Results for films that contain ruthenium: density of states near the Fermi level and work function

The values below were calculated, not measured. They cover density of states near the Fermi level and work function for 9 films that contain ruthenium and were obtained with PBE in GPAW.

| crystal | crystal structure | film | DOS within 0.2 eV of the Fermi level (states/eV per atom) | work function (eV) |
|---|---|---|---|---|
| Ir4Ru2P3(111) | – | 10 Å, Ru at the surface | 0.82 | 4.58 |
| ZrNiRuSi2(100) | I-4m2 | 5.8 Å | 0.79 | 4.44 |
| AlRu2Si(110) | – | 8 Å, Si at the surface | 0.67 | 4.74 |
| Ru2SbP(010) | Pmn2_1 | 6.5 Å | 0.85 | 4.30 |
| Ta4NiRu(100) | I422 | 12.5 Å | 1.06 | 4.02 |
| TiTaNiRu(110) | – | 9 Å, Ni at the surface | 1.07 | 4.05 |
| Co2IrRuSi4(100) | – | 9 Å, Ir at the surface | 0.68 | 4.67 |
| AlRuW(11-20) | P3m1 | 5.7 Å | 0.82 | 4.27 |
| TiNbRu2(110) | P4/mmm | 4.4 Å | 0.91 | 4.28 |

The density of states near the Fermi level ranged from 0.67 states/eV per atom for AlRu2Si(110) to 1.07 states/eV per atom for TiTaNiRu(110). In most pairs of crystals, the one with the larger work function had the lower density of states near the Fermi level. Ru2SbP(010) and AlRuW(11-20) did not fit the tendency. Ru2SbP(010) had the larger work function, 4.30 eV against 4.27 eV, and still the higher density of states near the Fermi level, 0.85 states/eV per atom against 0.82 states/eV per atom. Crystals that contain silicon, 3 in all, averaged 0.71 states/eV per atom in density of states near the Fermi level, against 0.92 states/eV per atom for the remaining ones.